The table lists band gap, maximum zone-centre phonon frequency without LO shift and lattice parameter a for 6 crystals of the CdI2 type that contain iodine. All values were calculated with rev-vdW-DF2 in VASP.

\begin{tabular}{lrrr}
\hline
crystal & band gap (eV) & max. phonon at Γ, no LO shift (cm⁻¹) & a (Å) \\
\hline
PbI2 & 2.123 & 110.3 & 4.572 \\
CdI2 & 2.176 & 131.0 & 4.266 \\
NiI2 & 0.000 & 159.3 & 3.919 \\
MnI2 & 0.851 & 179.6 & 4.101 \\
FeI2 & 0.000 & 180.2 & 3.961 \\
MgI2 & 3.408 & 258.7 & 4.159 \\
\hline
\end{tabular}

As a tendency, a larger band gap goes with a larger lattice parameter a. One exception involves MgI2 and PbI2. Of the two, MgI2 has the larger band gap, 3.408 eV to 2.123 eV. Its lattice parameter a, at 4.159 Å, is smaller than the 4.572 Å of PbI2.